# Crystals of space group P4/mmm that contain carbon: calculated densities of states near the Fermi level

We calculated the densities of states near the Fermi level of 7 crystals of space group P4/mmm that contain carbon with PBE in CP2K. The table gives the values. Structural relaxation had been carried out earlier with PBEsol, and the relaxed structures were used as given. The mean atomic mass was taken from the chemical formula and was not calculated.

```json
[
  {"crystal": "TiMoC2", "DOS within 0.2 eV of the Fermi level (states/eV per atom)": 0.40, "mean atomic mass (u)": 42},
  {"crystal": "MgTi6AlC2", "DOS within 0.2 eV of the Fermi level (states/eV per atom)": 0.58, "mean atomic mass (u)": 36},
  {"crystal": "HfTa3C4", "DOS within 0.2 eV of the Fermi level (states/eV per atom)": 0.30, "mean atomic mass (u)": 96},
  {"crystal": "Ti6ZnAlC2", "DOS within 0.2 eV of the Fermi level (states/eV per atom)": 0.61, "mean atomic mass (u)": 40},
  {"crystal": "ZrMoC2", "DOS within 0.2 eV of the Fermi level (states/eV per atom)": 0.42, "mean atomic mass (u)": 53},
  {"crystal": "ZrHfSiC", "DOS within 0.2 eV of the Fermi level (states/eV per atom)": 0.18, "mean atomic mass (u)": 77},
  {"crystal": "HfMoC2", "DOS within 0.2 eV of the Fermi level (states/eV per atom)": 0.40, "mean atomic mass (u)": 75}
]
```

On the whole, the mean atomic mass was lower where the density of states near the Fermi level was higher, although the tendency was not strict. Against this tendency, HfTa3C4 had a higher density of states near the Fermi level than ZrHfSiC (0.30 states/eV per atom against 0.18 states/eV per atom) but a mean atomic mass that was higher (96 u against 77 u). For TiMoC2 0.40 states/eV per atom, ZrMoC2 0.42 states/eV per atom, HfMoC2 0.40 states/eV per atom, which differed only in one element taken from further down the same group, the density of states near the Fermi level did not rise or fall consistently.